## Minimum direct gap and mean nearest-neighbour distance for crystals that contain aluminium

For 12 crystals that contain aluminium I ran r2SCAN+rVV10 calculations in VASP. The table gives the resulting minimum direct gap and mean nearest-neighbour distance. The mean atomic mass is not computed. I derived it from the formula.

```
crystal    structure  minimum direct gap (eV)  mean atomic mass (u)  mean nearest-neighbour distance (Å)
Al3B5P2N6       P3m1                      0.3                 17.56                                 1.71
GaAlSb2         P3m1                      0.5                 85.06                                 2.66
AlIn3As4        P3m1                      0.6                 83.89                                 2.56
GaAlSb2          R3m                      0.7                 85.06                                 2.65
AlInAs2        P-4m2                      1.2                 72.91                                 2.51
Al4As3P           Pc                      1.7                 45.46                                 2.41
Al2TeSe          R3m                      1.8                 65.13                                 2.55
GaAlP2         P-4m2                      1.9                 39.66                                 2.36
InAlN2        P4/mmm                      3.1                 42.45                                 2.20
ScAlN2           R3m                      3.5                 24.99                                 1.95
AlBN2           Amm2                      3.7                 16.45                                 1.55
AlGaO3          R-3c                      3.7                 28.94                                 1.84
```

Of all entries, GaAlSb2 (P3m1) has the largest mean nearest-neighbour distance (2.66 Å) and AlBN2 the smallest (1.55 Å). A larger mean nearest-neighbour distance tends to go with a higher mean atomic mass, though not in every case. Al2TeSe and AlInAs2 go against this. Al2TeSe has the larger mean nearest-neighbour distance (2.55 Å against 2.51 Å), yet its mean atomic mass is lower: 65.13 u against 72.91 u.